**Computed mean nearest-neighbour distance, density and formation energy of crystals of space group I4/mmm**

For 12 crystals of space group I4/mmm, we calculated mean nearest-neighbour distance, density and formation energy with PET-OMat-S as implemented in UPET, and the results are collected below. The formula alone gives the mean atomic mass, so that column does not depend on the calculations.

| crystal | mean nearest-neighbour distance (Å) | density (g/cm³) | formation energy (eV/atom) | mean atomic mass (u) |
|---|---|---|---|---|
| Hf2TaC3 | 2.2649 | 13.196 | −0.91 | 96 |
| ZrFe2Si2 | 2.3813 | 6.232 | −0.66 | 52 |
| Al3Ni4 | 2.4355 | 6.160 | −0.41 | 45 |
| Al2Co | 2.5046 | 4.827 | −0.41 | 38 |
| GdMn2Ge2 | 2.5545 | 8.107 | −0.50 | 82 |
| Al2Pt | 2.5794 | 9.000 | −0.71 | 83 |
| NbAl2 | 2.7491 | 4.907 | −0.14 | 49 |
| NbW2 | 2.7736 | 15.168 | −0.05 | 154 |
| CaLiZr2Pt12 | 2.8094 | 16.415 | −0.78 | 161 |
| Al3Ag | 2.8824 | 4.610 | 0.04 | 47 |
| Al5Cd2 | 2.8901 | 4.581 | 0.10 | 51 |
| Te5Se3 | 3.0098 | 6.289 | 0.08 | 109 |

- Looking at the mean nearest-neighbour distance, Te5Se3 sits at the top with 3.0098 Å, while Hf2TaC3 is at the bottom with 2.2649 Å.
- On the whole, the mean nearest-neighbour distance follows the formation energy: a crystal with a higher formation energy usually has a larger mean nearest-neighbour distance.
- The tendency does not hold for Al3Ni4 and CaLiZr2Pt12. The formation energy is −0.41 eV/atom for Al3Ni4 and −0.78 eV/atom for CaLiZr2Pt12, while the mean nearest-neighbour distance is 2.4355 Å and 2.8094 Å respectively, so the mean nearest-neighbour distance of Al3Ni4 is smaller.